## Computed density of states near the Fermi level and Fermi velocity: crystals that contain sulfur

For this exercise we took 7 crystals that contain sulfur and calculated their density of states near the Fermi level and Fermi velocity with PBEsol, using FLEUR. The results are in the table. All structures had been relaxed with PBE+D3(BJ) before we ran the calculations described here. The mean atomic mass in the table was not a result of the calculations. It followed directly from the chemical formula.

<table>
<tr><th>crystal</th><th>structure</th><th>DOS within 0.2 eV of the Fermi level (states/eV per atom)</th><th>mean atomic mass (u)</th><th>mean Fermi velocity (×10⁵ m/s)</th></tr>
<tr><td>VS2</td><td>CdI2 type</td><td>0.7</td><td>38.35</td><td>3.48</td></tr>
<tr><td>NbS2</td><td>R3m</td><td>0.9</td><td>52.34</td><td>2.56</td></tr>
<tr><td>TiS2</td><td>CdI2 type</td><td>0.2</td><td>37.33</td><td>3.51</td></tr>
<tr><td>NbS2</td><td>R-3m</td><td>0.6</td><td>52.34</td><td>4.61</td></tr>
<tr><td>TaS2</td><td>fluorite</td><td>1.3</td><td>81.69</td><td>3.08</td></tr>
<tr><td>GaAgSeS</td><td>R3m</td><td>0.8</td><td>72.16</td><td>3.60</td></tr>
<tr><td>NbS2</td><td>CdI2 type</td><td>0.5</td><td>52.34</td><td>4.87</td></tr>
</table>

- Next we compared the density of states near the Fermi level with the Fermi velocity. Crystals with a higher density of states near the Fermi level mostly had a lower Fermi velocity, though not in every case.
- Not all crystals followed this. Compared with TiS2, NbS2 (R-3m) had a higher density of states near the Fermi level, 0.6 states/eV per atom against 0.2 states/eV per atom, and still a higher Fermi velocity, 4.61 ×10⁵ m/s against 3.51 ×10⁵ m/s.
- Looking down the Fermi velocity column, we found the largest value for NbS2 (CdI2 type) (4.87 ×10⁵ m/s) and the smallest for NbS2 (R3m) (2.56 ×10⁵ m/s).